The following table contains calculated values of the density, formation energy and volume per atom for 10 crystals that contain silicon. The calculations were performed in CP2K 2026.2 with PBE. The mean atomic mass is included for reference. It is determined by the formula, not by the calculations.

| crystal | structure | mean atomic mass (u) | density (g/cm³) | formation energy (eV/atom) | volume per atom (Å³) |
|---|---|---|---|---|---|
| Ni2PtSi2Ge | Pmm2 | 73.54 | 9.059 | −0.323 | 13.482 |
| Ti3Co2PtSi2Ge | Amm2 | 65.04 | 7.723 | −0.741 | 13.985 |
| Ca2AuPd3Si4 | C222 | 70.87 | 6.501 | −0.688 | 18.104 |
| NiRu3Si8 | Pm-3m | 48.88 | 5.490 | −0.254 | 14.784 |
| Co2NiSi6 | I4/mmm | 38.34 | 4.918 | −0.386 | 12.946 |
| SiSnC8 | Cm | 24.29 | 4.806 | 0.803 | 8.391 |
| TiPdSi4 | R-3m | 44.44 | 4.567 | −0.277 | 16.159 |
| SiGe2Sn3O12 | P2 | 40.08 | 4.162 | −1.502 | 15.990 |
| TiSiGe2 | P-4m2 | 55.30 | 3.843 | 0.360 | 23.895 |
| SiS2 | I-42d | 30.74 | 2.243 | −0.651 | 22.752 |

Of the crystals in the table, SiSnC8 has the highest formation energy, at 0.803 eV/atom, and SiGe2Sn3O12 has the lowest, at −1.502 eV/atom. Within this set of crystals, the formation energy shows no evident dependence on the mean atomic mass.